## Computed density and mean nearest-neighbour distance for a set of crystals of two elements

For 12 crystals of two elements, we report the density and mean nearest-neighbour distance as obtained from calculations with MS-PBEl, run in VASP 6.6.1. The mean atomic mass in the table is not a result of the calculations but follows directly from the chemical formula.

| crystal | structure | density (g/cm³) | mean nearest-neighbour distance (Å) | mean atomic mass (u) |
|---|---|---|---|---|
| CdTe | zinc blende | 5.6 | 2.8483 | 120.00 |
| W3N2 | R-3m | 17.0 | 2.1761 | 115.91 |
| Hf3N2 | R-3m | 13.6 | 2.2619 | 112.70 |
| NbSe | WC type | 8.1 | 2.6294 | 85.94 |
| NbS | WC type | 6.7 | 2.5185 | 62.48 |
| WO3 | P4/nmm | 6.7 | 1.8313 | 57.96 |
| ZnS | wurtzite | 4.0 | 2.3470 | 48.72 |
| Mn2P | I4/mcm | 7.4 | 2.2595 | 46.95 |
| ScS | rock salt | 3.6 | 2.6191 | 38.51 |
| TiO2 | P4_2/mnm | 4.1 | 1.9625 | 26.62 |
| CaF2 | Pnnm | 2.6 | 2.2951 | 26.02 |
| CaF2 | rutile | 2.6 | 2.2948 | 26.02 |

The mean nearest-neighbour distance ranges from 1.8313 Å for WO3 up to 2.8483 Å for CdTe. There is no evident connection between the mean nearest-neighbour distance and the density of the crystals listed here. With mean nearest-neighbour distances of 2.2619 Å and 2.2595 Å, Hf3N2 and Mn2P are almost alike in this respect, yet their densities differ clearly, at 13.6 g/cm³ and 7.4 g/cm³.